Results for point defects in crystals that contain silicon: maximum atomic spin moment and gap between filled and empty levels

Calculations with PBE+D3(BJ) in GPAW 26.7.0 gave the maximum atomic spin moment and gap between filled and empty levels of the 8 point defects in crystals that contain silicon shown below. Relaxation of the structures was done separately, with PBE, before the present calculations.

```
crystal,crystal structure,defect,max. spin moment of an atom (μB),gap between filled and empty levels (eV)
SiCO4,C222_1,12.5% N,0.29,0.90
Si3N4,P6_3/m,"C-doped, cell of 28 atoms",0.23,0.40
Si2GeN4,Pm,"C-doped, cell of 28 atoms",0.23,0.52
Si3Ge3N8,R-3m,"Si vacancy (6-fold site), cell of 27 atoms",0.20,0.00
MgSiN2,Pna2_1,"Mg vacancy, cell of 31 atoms",0.15,0.00
SiGeO4,P2_1,"Ga-doped, cell of 24 atoms",0.13,0.03
Si2SnO6,C2,"Ga-doped, cell of 36 atoms",0.10,0.00
Si5GeN8,I-4,"B-doped, cell of 28 atoms",0.04,0.00
```

At the two ends of the range in maximum atomic spin moment stand SiCO4 with 12.5% N, with 0.29 μB, and B-doped Si5GeN8, with 0.04 μB. The gap between filled and empty levels and the maximum atomic spin moment broadly increase together across the table. Compare Ga-doped SiGeO4 and the Si vacancy in Si3Ge3N8. The gap between filled and empty levels is larger for Ga-doped SiGeO4 (0.03 eV) than for the Si vacancy in Si3Ge3N8 (0.00 eV), while the maximum atomic spin moment is smaller for Ga-doped SiGeO4 (0.13 μB) than for the Si vacancy in Si3Ge3N8 (0.20 μB).